The table lists the volume per atom and Drude plasma energy of 6 elemental crystals. All values were calculated with TPSS in VASP.

```
crystal  structure  volume per atom (Å³)  Drude plasma energy (eV)
Rh             fcc                 13.75                    10.090
Ta             bcc                 17.89                     8.931
Au             fcc                 17.46                     8.902
Pt             fcc                 15.35                     8.661
Mo             bcc                 15.67                     8.585
W              bcc                 15.99                     7.721
```

Compare the Drude plasma energy with the volume per atom. No clear pattern connects the two in this table.